### Fermi velocity and volume per atom for a set of crystals of two elements

We calculated the Fermi velocity and volume per atom of 12 crystals of two elements with rev-vdW-DF2 in VASP and give the results in the table.

```
crystal,structure,mean Fermi velocity (×10⁵ m/s),volume per atom (Å³)
VS2,CdI2 type,3.16,16.666
CoNi,P4/mmm,3.28,10.599
GeSe2,CdI2 type,3.30,22.958
AlP,P-6m2,4.01,20.747
CuO,rock salt,4.57,9.362
CuSe,wurtzite,4.74,20.358
MnS,rock salt,5.47,15.809
HgF,wurtzite,6.78,17.725
GeC,rock salt,7.04,10.468
W3Mo,P2/m,7.30,15.867
Hg2Pt,P4/mmm,8.87,22.663
Al2Pt,antifluorite,9.88,17.326
```

The volume per atom ranges from 9.362 Å³ for CuO up to 22.958 Å³ for GeSe2. In this table the volume per atom and the Fermi velocity show no clear relation. A similar volume per atom does not mean a similar Fermi velocity: GeSe2 and Hg2Pt have volumes per atom of 22.958 Å³ and 22.663 Å³ but Fermi velocities of 3.30 ×10⁵ m/s and 8.87 ×10⁵ m/s.